Results for crystals of space group P6_3/mmc: formation energy and heat capacity at 300 K

Below are 11 crystals of space group P6_3/mmc with their formation energy and heat capacity at 300 K. All values come from PBEsol calculations run in Quantum ESPRESSO.

| crystal | formation energy (eV/atom) | isobaric heat capacity at 300 K (J/(K·mol of atoms)) |
|---|---|---|
| ScAuO2 | −2.273 | 20.12 |
| LiZn3 | −0.152 | 23.83 |
| K3P | −0.227 | 25.28 |
| LiNbS2 | −1.432 | 21.59 |
| HfAlPd2 | −0.846 | 24.12 |
| CuScO2 | −2.429 | 19.65 |
| LiNbO2 | −2.512 | 18.85 |
| GaCuO2 | −1.383 | 19.48 |
| ScN | −1.966 | 18.65 |
| InCuO2 | −1.181 | 20.20 |
| AlCuO2 | −2.120 | 17.83 |

Sorting by heat capacity at 300 K roughly sorts by formation energy too: a higher heat capacity at 300 K mostly goes with a higher formation energy. Compare CuScO2 and ScN: the heat capacity at 300 K of CuScO2 is higher (19.65 J/(K·mol of atoms) against 18.65 J/(K·mol of atoms)), while its formation energy of −2.429 eV/atom is lower than the −1.966 eV/atom of ScN. K3P has the highest heat capacity at 300 K, at 25.28 J/(K·mol of atoms). AlCuO2 has the lowest, at 17.83 J/(K·mol of atoms).